Here 14 crystals of space group R3m are listed with density, shear modulus and elastic constant C11. These values were calculated in SevenNet with SevenNet-0.

| crystal | density (g/cm³) | shear modulus (GPa) | C11 (GPa) |
|---|---|---|---|
| Al2TeC | 4.17 | 18.7 | 99 |
| ZrTaSiC | 8.57 | 67.2 | 249 |
| Co3NiCu | 8.94 | 54.2 | 346 |
| HfTaSiC | 11.19 | 69.3 | 260 |
| Cd5Te4Se | 5.44 | 10.1 | 51 |
| ScZnInO4 | 5.25 | 48.4 | 236 |
| ZrHf2TiN4 | 10.13 | 102.1 | 410 |
| VSn3TeS7 | 4.34 | 14.1 | 49 |
| Ti4CrFe2Ir | 8.29 | 35.5 | 268 |
| LiMg5O3F5 | 2.84 | 40.2 | 148 |
| MgAlInO4 | 4.73 | 58.1 | 229 |
| HfTi3NbN5 | 7.80 | 101.1 | 398 |
| TiTaSiC | 8.32 | 70.7 | 270 |
| Zn3Cu2O5 | 5.52 | 26.2 | 182 |

Crystals with a higher shear modulus mostly have a higher elastic constant C11 as well. The rule has exceptions. Compare MgAlInO4 with Ti4CrFe2Ir. The shear modulus of MgAlInO4 is higher: 58.1 GPa against 35.5 GPa. The elastic constant C11 of MgAlInO4 is lower: 229 GPa against 268 GPa. One element moves down its group in TiTaSiC 270 GPa, ZrTaSiC 249 GPa, HfTaSiC 260 GPa. The elastic constant C11 does not change monotonically.